**Crystals of space group Pmmm that contain nitrogen: lattice parameter b and density**

Calculated values of lattice parameter b and density are given for 17 crystals of space group Pmmm that contain nitrogen. All calculations were carried out in UPET at the PET-MAD-S 1.6 level.

| crystal | b (Å) | density (g/cm³) |
|---|---|---|
| Sn2NClF4 | 4.7427 | 3.763 |
| Sn2INF4 | 5.3757 | 4.141 |
| Sc3AlN4 | 4.4378 | 4.269 |
| YSc5N6 | 4.5680 | 4.644 |
| YAl3N4 | 4.4449 | 4.670 |
| Y3Sc4GaN8 | 6.5419 | 5.234 |
| YInB2N4 | 4.4659 | 5.416 |
| YAl2InN4 | 4.5498 | 5.770 |
| Y3ScGa2N6 | 4.6676 | 5.804 |
| Y3ScIn2N6 | 4.7556 | 6.399 |
| Ti2NbN3 | 4.2951 | 6.411 |
| AlIn3AsN3 | 4.9273 | 7.067 |
| YGa2InN4 | 4.6064 | 7.071 |
| Zr2Pb2N3F3 | 4.2724 | 7.664 |
| YIn3N4 | 4.7708 | 7.755 |
| Nb8C3N5 | 4.4284 | 7.962 |
| ZrHf2RuN4 | 4.5348 | 11.140 |

From these values, no systematic dependence of the density on the lattice parameter b can be identified. The largest lattice parameter b in the table is found for Y3Sc4GaN8 (6.5419 Å), the smallest for Zr2Pb2N3F3 (4.2724 Å).

The average lattice parameter b differs between the 3 crystals that contain gallium (5.2720 Å) and the rest of the table (4.6121 Å). YSc5N6 and ZrHf2RuN4 have nearly the same lattice parameter b (4.5680 Å and 4.5348 Å), but clearly different values of the density (4.644 g/cm³ and 11.140 g/cm³).

The ability to make all of these crystals is not demonstrated by the calculations. Some exist only on paper.